For 11 crystals of space group F-43m that contain oxygen, the lattice parameter a and maximum atomic spin moment were calculated with PBEsol, using the unnamed plane-wave code. The results are collected in the following table.

| crystal | a (Å) | max. spin moment of an atom (μB) |
|---|---|---|
| TiNi4GeO8 | 8.23 | 1.512 |
| LiEuHfWO6 | 7.97 | 6.721 |
| NaEuHfWO6 | 7.98 | 6.725 |
| BaCaGaRuO6 | 7.82 | 1.551 |
| TiNi4SnO8 | 8.38 | 1.507 |
| ZnCdNi4O8 | 8.30 | 0.741 |
| TiNi4SiO8 | 8.15 | 1.514 |
| KEuHfCrO6 | 7.82 | 6.468 |
| BaSrFeBiO6 | 8.18 | 2.306 |
| BaCaInRuO6 | 8.08 | 1.625 |
| TiNi4PbO8 | 8.47 | 1.447 |

The largest maximum atomic spin moment in the table was that of NaEuHfWO6, 6.725 μB, and the smallest was that of ZnCdNi4O8, 0.741 μB. As a tendency, the maximum atomic spin moment decreased across the table as the lattice parameter a increased. This did not hold for NaEuHfWO6 and BaCaGaRuO6. The lattice parameter a of NaEuHfWO6 was larger (7.98 Å against 7.82 Å), while its maximum atomic spin moment was larger (6.725 μB against 1.551 μB).